Calculated maximum atomic spin moment and energy above the bulk across sheets that contain manganese

Calculations with rev-vdW-DF2 in VASP supplied the maximum atomic spin moment and energy above the bulk shown here for 11 sheets that contain manganese.

```
crystal,form,max. spin moment of an atom (μB),energy above the bulk (J/m²)
MnNiTe2,3 layers,3.3,0.46
Mn2TeSe,single layer,1.5,0.42
TiMnSe3,2 layers,3.9,0.41
MnGa2S4,2 layers,3.9,0.40
MnPtS4,single layer,2.9,0.37
Mn2P2Te3S3,2 layers,3.9,0.33
MnOF,single layer,3.7,0.32
MnNiP2S6,single layer,4.2,0.30
TiMnI6,single layer,4.2,0.25
MnCl2,2 layers,4.4,0.21
MnSnCl6,2 layers,4.4,0.19
```

As a rule, though not always, the entries with a higher energy above the bulk show a smaller maximum atomic spin moment. TiMnSe3 and MnPtS4 run against this tendency: TiMnSe3 has the higher energy above the bulk of the two (0.41 J/m² against 0.37 J/m²), yet its maximum atomic spin moment is larger (3.9 μB against 2.9 μB).

MnGa2S4 is another exception: its energy above the bulk is higher than that of MnOF (0.40 J/m² vs. 0.32 J/m²), yet its maximum atomic spin moment is larger (3.9 μB vs. 3.7 μB). Averaged over the 3 crystals that contain tellurium, the energy above the bulk is 0.40 J/m². For the rest, it is 0.31 J/m². MnNiTe2 has the highest energy above the bulk in the table, at 0.46 J/m², and MnSnCl6 the lowest, at 0.19 J/m².